We calculated the lattice parameter a, Young's modulus and bulk modulus for 11 crystals of space group P3m1 with RPBE in SIESTA. The results are given in the table.

| crystal | a (Å) | Young's modulus (GPa) | bulk modulus (GPa) |
|---|---|---|---|
| B2PN | 2.91 | 419.10 | 204 |
| MgGeN2 | 3.30 | 157.65 | 110 |
| CdGeN2 | 3.41 | 98.62 | 97 |
| Al2PN | 3.51 | 143.05 | 103 |
| BeCdSeS | 3.89 | 60.24 | 56 |
| AlGaInP3 | 4.04 | 100.66 | 67 |
| Al3SbAs2 | 4.22 | 88.52 | 56 |
| MgCd3Se2S2 | 4.31 | 40.14 | 47 |
| In2AsP | 4.34 | 67.08 | 49 |
| CdHgSeS | 4.40 | 36.54 | 41 |
| ZnCd2Te2S | 4.48 | 34.43 | 36 |

Reading down the column, we found the highest Young's modulus for B2PN (419.10 GPa) and the lowest Young's modulus for ZnCd2Te2S (34.43 GPa). On the whole, the Young's modulus was higher where the bulk modulus was higher.

For CdGeN2 compared with AlGaInP3, the tendency was reversed. The bulk modulus was 97 GPa against 67 GPa, while the Young's modulus was 98.62 GPa against 100.66 GPa, so CdGeN2 had the higher bulk modulus and still the lower Young's modulus. We split the table into the 4 crystals that contain nitrogen and the others. The mean Young's modulus was 204.61 GPa for the first group and 61.09 GPa for the second.